**Point defects in crystals that contain germanium, computed defect formation energy and density of states near the Fermi level**

This table covers 7 point defects in crystals that contain germanium. The columns give defect formation energy and density of states near the Fermi level, calculated with PBEsol in the unnamed code.

| crystal | crystal structure | defect | defect formation energy (eV) | DOS within 0.4 eV of the Fermi level (states/eV per atom) |
|---|---|---|---|---|
| Ge9Sn | R3m | O interstitial, cell of 31 atoms | −1.564 | 0.06 |
| WGe2 | I4/mmm | H interstitial, cell of 49 atoms | 1.002 | 0.26 |
| Cu3Ge | P6_3/mmc | Cu-on-Ge antisite, cell of 24 atoms | −0.025 | 0.30 |
| WSiGe | Amm2 | W-on-Ge antisite (next to 2 Ge, 3 Si and 5 W), cell of 24 atoms | 2.604 | 0.31 |
| Hf2V2SiGe | P4mm | Ge-on-Si antisite, cell of 24 atoms | 0.308 | 0.46 |
| Ti2SiGe | Pm | Si vacancy (site 4 of 4), cell of 31 atoms | 2.304 | 0.67 |
| Hf3Ge2 | P4/mbm | Ge vacancy, cell of 39 atoms | 3.460 | 0.69 |

The Ge vacancy in Hf3Ge2 has the highest defect formation energy in the table, 3.460 eV. The lowest defect formation energy belongs to the O interstitial in Ge9Sn, with −1.564 eV. A higher defect formation energy mostly goes with a higher density of states near the Fermi level. The H interstitial in WGe2 and the Cu-on-Ge antisite in Cu3Ge break the trend. The defect formation energy is higher for the H interstitial in WGe2 (1.002 eV) than for the Cu-on-Ge antisite in Cu3Ge (−0.025 eV). The density of states near the Fermi level is lower for the H interstitial in WGe2 (0.26 states/eV per atom) than for the Cu-on-Ge antisite in Cu3Ge (0.30 states/eV per atom).